### Shear modulus, formation energy and volume per atom across crystals of space group Pmma

Let's look at 14 crystals of space group Pmma. We use MACE with MACE-MPA-0 to calculate their shear modulus, formation energy and volume per atom, and the table sums them up. Unlike the other columns, the mean atomic mass follows from the formula rather than from the calculations.

| crystal | shear modulus (GPa) | formation energy (eV/atom) | mean atomic mass (u) | volume per atom (Å³) |
|---|---|---|---|---|
| VCrB4 | 203.21 | -0.5535 | 24.4 | 7.7 |
| Ni2BC | 49.28 | 0.2486 | 35.1 | 7.8 |
| TaVB4 | 242.31 | -0.6963 | 45.9 | 8.5 |
| TiAl2Co3 | 91.49 | -0.5664 | 46.4 | 12.1 |
| NbMoN2 | 160.32 | -0.6606 | 54.2 | 10.5 |
| MnFe3 | 81.43 | 0.0496 | 55.6 | 11.4 |
| ZrAlFe4 | 66.57 | -0.2465 | 56.9 | 13.6 |
| InCu2Sb | 23.21 | 0.0031 | 90.9 | 19.4 |
| HfTiGe2 | 29.27 | -0.4377 | 92.9 | 17.6 |
| ZrPtGe2 | 47.65 | -0.6147 | 107.9 | 17.7 |
| InPd2Sb | 23.01 | -0.4654 | 112.4 | 20.9 |
| Fe2NiCuPt4 | 84.14 | -0.1975 | 126.8 | 13.9 |
| ZrTaNb2W2 | 66.90 | 0.0329 | 137.6 | 18.8 |
| AgAu3Sn4 | 13.20 | -0.1312 | 146.7 | 23.9 |

The shear modulus runs from 13.20 GPa for AgAu3Sn4 up to 242.31 GPa for TaVB4. Shear modulus and volume per atom tend to pull in opposite directions here: a higher shear modulus usually comes with a smaller volume per atom. Compare TiAl2Co3 with Ni2BC. With 91.49 GPa against 49.28 GPa, TiAl2Co3 has the higher shear modulus, yet its volume per atom of 12.1 Å³ comes out larger than the 7.8 Å³ we find for Ni2BC. Group the 3 crystals that contain boron together, and their mean shear modulus comes to 164.93 GPa. The rest come to 62.47 GPa.